Volume per atom, density and Fermi velocity in a set of crystals that contain nitrogen

Using the unnamed code at the HSE06 level, I obtained the volume per atom, density and Fermi velocity for 11 crystals that contain nitrogen, as tabulated below.

```
crystal  structure  volume per atom (Å³)  density (g/cm³)  mean Fermi velocity (×10⁵ m/s)
Hf2TiN        Cmmm                16.423             10.6                            4.44
InCu2N        R-3m                13.884              7.7                            7.88
Zr2AlN        R-3m                16.248              5.7                            5.67
Na3N     ReO3 type                25.960              1.3                            1.26
LaHfN2        R-3m                14.228             10.1                            8.52
Zr2N     CdI2 type                16.293              6.7                            3.40
Mg2InN        R-3m                17.097              4.3                            6.37
TaNbCN         R3m                10.873             11.4                            9.80
NbVN2         P3m1                11.557              6.2                            4.22
HfN      rock salt                11.549             13.8                           12.40
LaN2        I4/mmm                14.258              6.5                            5.68
```

Crystals with a larger volume per atom tend to have a lower Fermi velocity. An exception is found for Mg2InN and NbVN2: the volume per atom of Mg2InN is larger (17.097 Å³ against 11.557 Å³), yet its Fermi velocity is higher (6.37 ×10⁵ m/s against 4.22 ×10⁵ m/s). The volume per atom ranges from 10.873 Å³ for TaNbCN to 25.960 Å³ for Na3N.